## Crystals that contain lead and their maximum instantaneous d-shell moment and maximum lasting d-shell moment

Here we collect the maximum instantaneous d-shell moment and maximum lasting d-shell moment of 12 crystals that contain lead. The values come from calculations with PBEsol+DMFT, run in w2dynamics 1.1.5 on the bands of Quantum ESPRESSO 7.5. The crystal structures had been relaxed with r2SCAN before these calculations. DMFT describes the paramagnet at 600 K. The mean atomic mass is set by the formula of each crystal. The calculations do not affect it.

```
crystal,max. instantaneous moment of a d shell (μB),mean atomic mass (u),max. lasting moment of a d shell (μB)
PdPb3O4 (I4/mmm),0.92,99.00,0.02
TiTaPb2O6 (P4/mmm),1.27,73.92,0.27
NiPbO2 (Cmcm),1.84,74.47,1.76
RuPbO3 (P6_3/mmc),2.02,71.25,1.30
InFe2Pb (Imm2),2.41,108.43,1.95
FePb (P6/mmm),2.49,131.52,2.11
Fe2CoPb (F-43m),2.78,94.46,2.61
Fe2PtPb (F-43m),2.86,128.49,2.73
FePbO2 (Cmcm),3.75,73.76,3.67
Mn2Co4PbSb (P4/mmm),3.77,84.32,3.65
TaFePb2O6 (P4/mmm),4.69,74.72,4.66
TaFePb2O6 (Pmm2),4.70,74.72,4.67
```

The maximum lasting d-shell moment and the maximum instantaneous d-shell moment tend to rise together. A larger maximum lasting d-shell moment usually goes with a larger maximum instantaneous d-shell moment. NiPbO2 and RuPbO3 break the pattern. The maximum lasting d-shell moment is 1.76 μB for NiPbO2 and 1.30 μB for RuPbO3. The maximum instantaneous d-shell moment is 1.84 μB for NiPbO2 and 2.02 μB for RuPbO3, so that of NiPbO2 is smaller. The maximum instantaneous d-shell moment is largest for TaFePb2O6 (Pmm2), at 4.70 μB. It is smallest for PdPb3O4, at 0.92 μB.